For 10 point defects in crystals that contain magnesium, outward shift of the neighbours and gap between filled and empty levels were calculated with PBE using VASP. The results are given below.

```json
[
  {"crystal": "LiMgAs", "crystal structure": "half-Heusler", "defect": "Li-on-Mg antisite, cell of 48 atoms", "mean outward shift of neighbours (Å)": 0.0, "gap between filled and empty levels (eV)": 0.000},
  {"crystal": "Mg2SiGeO6", "crystal structure": "R3", "defect": "Ge vacancy, cell of 39 atoms", "mean outward shift of neighbours (Å)": 0.2, "gap between filled and empty levels (eV)": 0.000},
  {"crystal": "SrMg2FeH8", "crystal structure": "P-3m1", "defect": "Fe-on-Mg antisite, cell of 36 atoms", "mean outward shift of neighbours (Å)": -0.2, "gap between filled and empty levels (eV)": 0.000},
  {"crystal": "Mg3Sb2", "crystal structure": "P-3m1", "defect": "Mg vacancy (6-fold site), cell of 29 atoms", "mean outward shift of neighbours (Å)": 0.1, "gap between filled and empty levels (eV)": 0.000},
  {"crystal": "BaSrMgWO6", "crystal structure": "F-43m", "defect": "Sr-on-W antisite, cell of 40 atoms", "mean outward shift of neighbours (Å)": 0.3, "gap between filled and empty levels (eV)": 0.043},
  {"crystal": "LiMgVO4", "crystal structure": "Cmcm", "defect": "Mg-on-Li antisite, cell of 28 atoms", "mean outward shift of neighbours (Å)": 0.0, "gap between filled and empty levels (eV)": 0.075},
  {"crystal": "Mg2Zn3CdO6", "crystal structure": "P3m1", "defect": "Cd-on-Mg antisite (site 1 of 2), cell of 36 atoms", "mean outward shift of neighbours (Å)": 0.2, "gap between filled and empty levels (eV)": 0.641},
  {"crystal": "MgCd4Se5", "crystal structure": "R3m", "defect": "Se vacancy (site 1 of 5), cell of 29 atoms", "mean outward shift of neighbours (Å)": -0.2, "gap between filled and empty levels (eV)": 0.975},
  {"crystal": "Mg6ZnCdO8", "crystal structure": "P4/mmm", "defect": "Cd-on-Mg antisite (site 2 of 3), cell of 32 atoms", "mean outward shift of neighbours (Å)": 0.1, "gap between filled and empty levels (eV)": 1.112},
  {"crystal": "MgAl4CdO8", "crystal structure": "F-43m", "defect": "O vacancy (next to 3 Al and 1 Mg), cell of 27 atoms", "mean outward shift of neighbours (Å)": 0.0, "gap between filled and empty levels (eV)": 1.769}
]
```

Of the crystals listed, 4 contain cadmium. Their mean gap between filled and empty levels is 1.124 eV, against 0.020 eV for the others. In this table, outward shift of the neighbours and gap between filled and empty levels appear unrelated.